### Results for crystals that contain nickel: density of states near the Fermi level, mean nearest-neighbour distance and Fermi velocity

This table gives calculated values, not measured ones: the density of states near the Fermi level, mean nearest-neighbour distance and Fermi velocity of 9 crystals that contain nickel, obtained with PBEsol in SIESTA 5.4.2.

| crystal | structure | DOS within 0.2 eV of the Fermi level (states/eV per atom) | mean nearest-neighbour distance (Å) | mean Fermi velocity (×10⁵ m/s) |
|---|---|---|---|---|
| ZnNiSn2 | P-3m1 | 0.4 | 2.556 | 8.83 |
| NiBi | rock salt | 0.7 | 2.696 | 8.00 |
| NiCu2Pb | Heusler | 0.5 | 2.649 | 6.45 |
| Al2NiRh | P4/mmm | 0.4 | 2.519 | 4.57 |
| AlNiRh | P3m1 | 0.6 | 2.474 | 4.33 |
| CoNiMo | P3m1 | 1.1 | 2.505 | 3.07 |
| Fe2CoNi | Pmmm | 1.0 | 2.473 | 3.01 |
| NiAgPBr | R3m | 0.6 | 2.356 | 2.69 |
| Co2NiCu | Pmm2 | 1.0 | 2.449 | 2.60 |

NiAgPBr marks the lower end of the mean nearest-neighbour distance values with 2.356 Å, and NiBi the upper end with 2.696 Å. Ranking the crystals by mean nearest-neighbour distance and by Fermi velocity gives broadly similar orders, with a larger mean nearest-neighbour distance usually meaning a higher Fermi velocity. The tendency does not hold between NiBi and ZnNiSn2: the mean nearest-neighbour distance is 2.696 Å for NiBi and 2.556 Å for ZnNiSn2, but the Fermi velocity is 8.00 ×10⁵ m/s for NiBi and 8.83 ×10⁵ m/s for ZnNiSn2, so NiBi has the lower Fermi velocity.